## Computed values of Debye temperature, shear modulus and minimum optical phonon frequency for crystals that contain iridium

Values of Debye temperature, shear modulus and minimum optical phonon frequency are given for 10 crystals that contain iridium. All were obtained from SevenNet-0 calculations performed with SevenNet.

```
crystal       structure  elastic Debye temperature (K)  shear modulus (GPa)  min. optical phonon at Γ (cm⁻¹)
Ti2Al5CoCuIr         Pm                         295.33                 28.6                            54.41
CoIr3Ru2           Amm2                         264.84                 59.5                            38.75
PtIrSi2          Pmn2_1                         227.14                 33.9                            34.34
Al8NiCuIr2         C222                         186.12                 12.1                            36.95
Mn2FeIr         Heusler                         276.05                 42.4                            96.46
HfNbIr6           Fm-3m                         239.98                 60.3                            66.07
Co3Ni3Ir            R3m                         380.03                 73.0                            47.50
Ni3IrSi4             Pm                         336.37                 42.7                           101.25
Al4CuIr            I422                         176.32                 10.9                            80.63
Ti2Ta2NbIr5      P4/mmm                         217.97                 41.6                            30.71
```

- The shear modulus and the Debye temperature tend to increase together across the table.
- Contrary to this tendency, the Debye temperature of HfNbIr6 (239.98 K) is lower than that of Ti2Al5CoCuIr (295.33 K), even though the shear modulus of HfNbIr6 (60.3 GPa) is higher than that of Ti2Al5CoCuIr (28.6 GPa).
- The 3 crystals that contain cobalt have a mean Debye temperature of 313.40 K, the others a mean of 237.14 K.
- The Debye temperature ranges from 176.32 K for Al4CuIr to 380.03 K for Co3Ni3Ir.